This table reports calculated electron affinity, surface energy, ionisation energy and band gap for 13 films with (001) faces that contain oxygen. All values come from r2SCAN calculations performed in the unnamed plane-wave code.

\begin{tabular}{lrrrrrr}
\hline
crystal & crystal structure & film & electron affinity (eV) & surface energy (J/m²) & ionisation energy (eV) & band gap (eV) \\
\hline
SrMoO4(001) & I4\_1/a & 6.1 Å & 3.03 & 0.51 & 7.294 & 4.27 \\
WPbO4(001) & I4\_1/a & 14.9 Å & 3.84 & 0.36 & 7.403 & 3.56 \\
MgSiO3(001) & C2/m & 16.7 Å & 2.81 & 1.69 & 6.288 & 3.48 \\
SiO2(001) & rutile & 6.7 Å & 3.89 & 3.05 & 7.144 & 3.25 \\
Li2O(001) & Pnma & 11.7 Å & 0.86 & 0.71 & 3.970 & 3.11 \\
TiO2(001) & Pnma & 18.1 Å & 3.82 & 0.85 & 6.906 & 3.09 \\
In2WO6(001) & P4\_2/mnm & 14.5 Å & 3.11 & 1.40 & 4.997 & 1.88 \\
In2MoO6(001) & P4\_2/mnm & 4.8 Å & 3.82 & 1.60 & 5.357 & 1.54 \\
SnO2(001) & Pbcn & 10.5 Å & 6.40 & 1.73 & 7.540 & 1.14 \\
LaBiO4(001) & C2/c & 10.3 Å & 4.81 & 1.04 & 5.933 & 1.13 \\
RuWO4(001) & P-42\_1m & 5.7 Å & 4.90 & 1.61 & 5.689 & 0.79 \\
CdO(001) & rock salt & 4.7 Å & 4.57 & 0.77 & 5.007 & 0.44 \\
NbNiO4(001) & P2/c & 7.5 Å & 6.85 & 1.26 & 7.262 & 0.41 \\
\hline
\end{tabular}

With a band gap of 4.27 eV, SrMoO4(001) stands at the top of the set. NbNiO4(001) stands at the bottom, with 0.41 eV. An inverse relation between band gap and electron affinity is apparent. Crystals whose band gap is larger generally have a smaller electron affinity, though not in every case. WPbO4(001) and Li2O(001) go against this tendency. WPbO4(001) has the larger band gap of the two (3.56 eV against 3.11 eV). Yet its electron affinity is larger: 3.84 eV against 0.86 eV. SiO2(001) and In2WO6(001) likewise do not follow the tendency. SiO2(001) shows the larger band gap, 3.25 eV compared with 1.88 eV for In2WO6(001), but its electron affinity, 3.89 eV, is larger than the 3.11 eV of In2WO6(001). A comparison of Li2O(001) and TiO2(001) shows that a nearly equal band gap (3.11 eV, 3.09 eV) can go with a clearly different electron affinity (0.86 eV, 3.82 eV).